The table holds 13 chlorine-doped crystals. It lists their distance to the site's neighbours and density of states near the Fermi level. VASP was used to compute these with r2SCAN+D3(BJ).

| crystal | crystal structure | defect | mean distance to neighbours (Å) | DOS within 0.4 eV of the Fermi level (states/eV per atom) |
|---|---|---|---|---|
| TiTe2 | CdI2 type | Cl-doped, cell of 27 atoms | 2.568 | 0.50 |
| Ta2Se | P4/nmm | Cl-doped, cell of 24 atoms | 2.704 | 0.60 |
| Pt3Se4S2 | P3m1 | Cl-doped, cell of 36 atoms | 2.593 | 0.20 |
| TaMoSe4 | P-3m1 | Cl-doped, cell of 36 atoms | 2.534 | 0.30 |
| TiSnTe2S2 | P3m1 | Cl-doped, cell of 24 atoms | 2.821 | 0.45 |
| TaWSe2S2 | P3m1 | Cl-doped, cell of 24 atoms | 2.508 | 0.37 |
| TaWSeS3 | P3m1 | Cl-doped, cell of 24 atoms | 2.494 | 0.34 |
| HfTiTe2Se2 | Pm | Cl-doped, cell of 24 atoms | 2.644 | 0.41 |
| TiPtS4 | P-3m1 | Cl-doped, cell of 24 atoms | 2.553 | 0.31 |
| TaWSe4 | P-3m1 | Cl-doped, cell of 36 atoms | 2.532 | 0.32 |
| NbWSe4 | P-6m2 | Cl-doped, cell of 24 atoms | 2.499 | 0.41 |
| TaMoSe2S2 | P-6m2 | Cl-doped, cell of 24 atoms | 2.581 | 0.28 |
| TaMo3S8 | P-6m2 | Cl-doped, cell of 36 atoms | 2.514 | 0.31 |

- The density of states near the Fermi level and the distance to the site's neighbours seem unrelated in this set.
- Cl-doped TiSnTe2S2 has the largest distance to the site's neighbours in the table, at 2.821 Å. Cl-doped TaWSeS3 has the smallest, at 2.494 Å.
- The 3 crystals that contain tellurium have a mean distance to the site's neighbours of 2.678 Å. The remaining crystals average 2.551 Å.